### Crystals that contain niobium: volume per atom and density

Using VASP with PBE, we calculated the volume per atom and density for 14 crystals that contain niobium. The table shows what came out. Unlike the other columns, the mean atomic mass is not calculated here but taken from the formula.

| crystal | structure | volume per atom (Å³) | density (g/cm³) | mean atomic mass (u) |
|---|---|---|---|---|
| NbTlTe4 | I4mm | 36.1 | 6.20 | 134.61 |
| SmNb | P-3m1 | 25.6 | 7.88 | 121.63 |
| NbTe | rock salt | 22.9 | 7.98 | 110.25 |
| NbSb | wurtzite | 22.2 | 8.03 | 107.33 |
| NbAl2 | I4/mcm | 19.4 | 4.19 | 48.96 |
| Y3NbO2 | P4/mmm | 17.0 | 6.38 | 65.27 |
| NbCu | rock salt | 16.8 | 7.72 | 78.23 |
| Ta2NbO3 | R-3m | 14.9 | 9.36 | 83.80 |
| Nb3C | Cu3Au type | 14.7 | 8.23 | 72.68 |
| Nb3C2 | P6mm | 13.9 | 7.25 | 60.55 |
| Nb2C3 | Pm-3m | 13.1 | 5.62 | 44.37 |
| ZrNb2N3 | Cmmm | 12.8 | 6.93 | 53.18 |
| NbC4 | I4/mmm | 10.3 | 4.54 | 28.19 |
| NbSiO4 | F-43m | 10.0 | 5.12 | 30.83 |

Of the crystals in the table, Ta2NbO3 has the highest density, at 9.36 g/cm³, and NbAl2 has the lowest density, at 4.19 g/cm³. As a rule of thumb for this table, the mean atomic mass is higher in crystals whose density is higher.

Not every pair fits. Nb3C has a density of 8.23 g/cm³ and NbTlTe4 one of 6.20 g/cm³, so the density of Nb3C is higher, but the mean atomic mass of Nb3C is lower: 72.68 u, compared with 134.61 u for NbTlTe4. The comparison between NbTlTe4 and Nb3C is settled by volume. With 36.1 Å³ per atom against 14.7 Å³, the atoms of NbTlTe4 are spread out enough that, despite their greater mass, its density ends up lower, since density is the mean atomic mass divided by the volume per atom. Ta2NbO3 and SmNb are another exception: Ta2NbO3 has the higher density (9.36 g/cm³ against 7.88 g/cm³), yet its mean atomic mass is lower, at 83.80 u compared with 121.63 u. It may seem odd that SmNb is less dense than Ta2NbO3 while its atoms are heavier. The explanation is the volume per atom, which is 25.6 Å³ for SmNb and 14.9 Å³ for Ta2NbO3. Because density is the mean atomic mass divided by this volume, the larger room per atom decides the comparison.